For 10 crystals of space group Pmm2 we have calculated the bulk modulus and Debye temperature with MACE-MPA-0, using MACE, and the results are collected in the following table. The mean atomic mass needs no calculation of this kind, since the formula determines it. These calculations do not tell us whether every crystal listed can be made. Some of them have so far existed only on paper.

| crystal | bulk modulus (GPa) | elastic Debye temperature (K) | mean atomic mass (u) |
|---|---|---|---|
| NiIrW2 | 309.4 | 352 | 154.6 |
| NiRu3 | 296.7 | 502 | 90.5 |
| Al2GaIn3Sb3As3 | 50.3 | 229 | 88.2 |
| Co2AgSn | 97.6 | 251 | 86.1 |
| Si2Ge3SnPbC | 46.2 | 159 | 76.5 |
| Co3Rh | 209.5 | 460 | 69.9 |
| Co6NiRh | 205.6 | 468 | 64.4 |
| Al3BSb2As2 | 67.9 | 290 | 60.6 |
| Fe3Co5 | 201.8 | 456 | 57.8 |
| Ni2SiGe | 156.8 | 395 | 54.5 |

Of all the crystals in the table, NiRu3 has the highest Debye temperature, 502 K, and Si2Ge3SnPbC the lowest, 159 K. The Debye temperature tends to follow the bulk modulus. Crystals whose bulk modulus is higher mostly show a higher Debye temperature, though not in every case. NiIrW2 is an exception: its bulk modulus is higher than that of Co6NiRh (309.4 GPa against 205.6 GPa), yet its Debye temperature is lower, 352 K against 468 K. Averaged over the 4 crystals that contain nickel, the Debye temperature comes to 429 K, compared with 308 K for the rest.